## Films with (11-20) faces that contain oxygen: electron affinity and minimum direct gap

Listed here are 19 films with (11-20) faces that contain oxygen with their electron affinity and minimum direct gap. I obtained every value from PBEsol calculations run in GPAW.

```json
[
  {"crystal": "CdSnO3(11-20)", "crystal structure": "R-3", "film": "5.5 Å", "electron affinity (eV)": 5.3, "minimum direct gap (eV)": 1.409},
  {"crystal": "Mg5Zn3Sn2O10(11-20)", "crystal structure": "–", "film": "8 Å, Sn at the surface", "electron affinity (eV)": 2.7, "minimum direct gap (eV)": 2.602},
  {"crystal": "ZnSiO3(11-20)", "crystal structure": "R3m", "film": "9.4 Å", "electron affinity (eV)": 4.1, "minimum direct gap (eV)": 2.889},
  {"crystal": "Cs2O(11-20)", "crystal structure": "R-3m", "film": "4.1 Å", "electron affinity (eV)": 1.2, "minimum direct gap (eV)": 0.920},
  {"crystal": "Y2SO2(11-20)", "crystal structure": "P-3m1", "film": "5.6 Å", "electron affinity (eV)": 2.1, "minimum direct gap (eV)": 2.139},
  {"crystal": "WO3(11-20)", "crystal structure": "P6/mmm", "film": "12.3 Å", "electron affinity (eV)": 6.4, "minimum direct gap (eV)": 1.046},
  {"crystal": "Na2TaNbO6(11-20)", "crystal structure": "R-3", "film": "11.0 Å", "electron affinity (eV)": 3.8, "minimum direct gap (eV)": 2.822},
  {"crystal": "MgZn3O4(11-20)", "crystal structure": "P3m1", "film": "4.9 Å", "electron affinity (eV)": 4.0, "minimum direct gap (eV)": 1.891},
  {"crystal": "Sr2SO(11-20)", "crystal structure": "R-3m", "film": "5.9 Å", "electron affinity (eV)": 2.3, "minimum direct gap (eV)": 1.570},
  {"crystal": "HfTeO(11-20)", "crystal structure": "P3m1", "film": "7.1 Å", "electron affinity (eV)": 4.2, "minimum direct gap (eV)": 1.583},
  {"crystal": "MgZnCdO3(11-20)", "crystal structure": "P3m1", "film": "5.0 Å", "electron affinity (eV)": 4.1, "minimum direct gap (eV)": 1.647},
  {"crystal": "LaCuO2(11-20)", "crystal structure": "R-3m", "film": "5.7 Å", "electron affinity (eV)": 1.6, "minimum direct gap (eV)": 1.757},
  {"crystal": "AlInO3(11-20)", "crystal structure": "R3c", "film": "10.3 Å", "electron affinity (eV)": 4.8, "minimum direct gap (eV)": 1.849},
  {"crystal": "MgGeO3(11-20)", "crystal structure": "R-3", "film": "5.0 Å", "electron affinity (eV)": 4.2, "minimum direct gap (eV)": 2.790},
  {"crystal": "AlBiO3(11-20)", "crystal structure": "R3c", "film": "5.4 Å", "electron affinity (eV)": 2.1, "minimum direct gap (eV)": 2.496},
  {"crystal": "BaMgC2O6(11-20)", "crystal structure": "R-3m", "film": "5.0 Å", "electron affinity (eV)": 2.4, "minimum direct gap (eV)": 4.056},
  {"crystal": "MgTiBi2O6(11-20)", "crystal structure": "R-3", "film": "8.5 Å", "electron affinity (eV)": 4.0, "minimum direct gap (eV)": 1.834},
  {"crystal": "NaYSO(11-20)", "crystal structure": "P3m1", "film": "6.4 Å", "electron affinity (eV)": 2.1, "minimum direct gap (eV)": 2.788},
  {"crystal": "ZrZnO3(11-20)", "crystal structure": "R3c", "film": "10.6 Å", "electron affinity (eV)": 3.7, "minimum direct gap (eV)": 3.088}
]
```

In this set, knowing the electron affinity of a crystal tells little about its minimum direct gap.